### Computed values of maximum atomic spin moment and density of states near the Fermi level: crystals that contain strontium

Calculations with SCAN in VASP 6.6.1 gave the maximum atomic spin moment and density of states near the Fermi level shown here for 7 crystals that contain strontium. Lattice parameters and atomic positions come from an earlier relaxation with PBE. Unlike the other quantities, the mean atomic mass requires no calculation beyond the formula.

| crystal | max. spin moment of an atom (μB) | mean atomic mass (u) | DOS within 0.2 eV of the Fermi level (states/eV per atom) |
|---|---|---|---|
| SrRuO3 (Imma) | 0.000 | 47 | 1.1 |
| Sr2VO4 (I4/mmm) | 1.008 | 41 | 0.3 |
| BaSrRu2O6 (Imm2) | 1.367 | 52 | 0.2 |
| SrRuO3 (cubic perovskite) | 1.426 | 47 | 0.2 |
| Sr2RuSnO6 (C2/m) | 1.431 | 49 | 0.4 |
| SrMnSi2 (I4/mmm) | 2.663 | 50 | 0.6 |
| SrCr2As2 (I4/mmm) | 3.230 | 68 | 0.6 |

Where the mean atomic mass is higher, the maximum atomic spin moment is mostly larger as well. The tendency does not hold in every case. Compare BaSrRu2O6 and Sr2RuSnO6: the former has the higher mean atomic mass (52 u against 49 u), but its maximum atomic spin moment is smaller (1.367 μB against 1.431 μB). For the 4 entries that contain ruthenium, the mean maximum atomic spin moment is 1.056 μB, compared with 2.300 μB for all other entries. The largest maximum atomic spin moment in the table belongs to SrCr2As2 (3.230 μB), the smallest maximum atomic spin moment to SrRuO3 (Imma) (0.000 μB).